The net spin moments per atom of crystals of three elements

Calculations with PBEsol in FLEUR MaX-R8.1 provide the net spin moments per atom of 9 crystals of three elements, which are set out in the table below. Structural relaxation had been performed earlier with PBE, and the resulting crystal structures were used as they were. Unlike the other columns, the mean atomic mass is not calculated but simply follows from the formula of each crystal.

```
crystal	mean atomic mass (u)	net moment per atom (μB)
NaMnF3 (cubic perovskite)	27	1.0
Ga2CuO4 (spinel)	38	0.0
Fe3PdN (Pm-3m)	58	1.6
MnCdS2 (R-3m)	58	0.0
GaCo2Sn (P4/mmm)	77	0.3
Fe2PdRh (P4/mmm)	80	1.7
CeZnCu (Imm2)	90	0.2
PdRuGe (P4/nmm)	93	0.0
CeCuBi (half-Heusler)	138	0.3
```

The mean net spin moment per atom is 1.1 μB among the 3 crystals that contain palladium and 0.3 μB among those that do not. The net spin moment per atom offers little guidance as to the mean atomic mass here, since the two show no clear connection across the table.